The rows hold 9 crystals that contain aluminium. Their density and volume per atom are calculated values, obtained with PBE in VASP. The mean atomic mass is not a calculated result. It follows from the formula. Whether each of these crystals can be made is not shown by such calculations. Some are purely hypothetical.

| crystal | density (g/cm³) | volume per atom (Å³) | mean atomic mass (u) |
|---|---|---|---|
| Al13Co2Pb (Amm2) | 4.24 | 16.5 | 42 |
| AlGaIn2As4 (Fmm2) | 4.92 | 26.4 | 78 |
| NaAlPt3 (P6/mmm) | 12.03 | 17.5 | 127 |
| AlI3O9 (P6_3) | 4.75 | 14.8 | 42 |
| AlInBiP (Pmm2) | 5.40 | 29.3 | 95 |
| YAlN2 (Cm) | 4.14 | 14.4 | 36 |
| Al2Au3Pd3 (R-3m) | 11.87 | 16.9 | 121 |
| ZrAlC2 (P4/mmm) | 5.01 | 11.8 | 36 |
| AlAgRuW (F-43m) | 11.27 | 15.5 | 105 |

Where the mean atomic mass is higher, the volume per atom is mostly larger too. Exceptions exist. Take NaAlPt3: its mean atomic mass, 127 u, is higher than that of AlInBiP, 95 u. Yet its volume per atom, 17.5 Å³, is smaller than that of AlInBiP, 29.3 Å³. The volume per atom of AlInBiP is the largest here, at 29.3 Å³. That of ZrAlC2 is the smallest, at 11.8 Å³.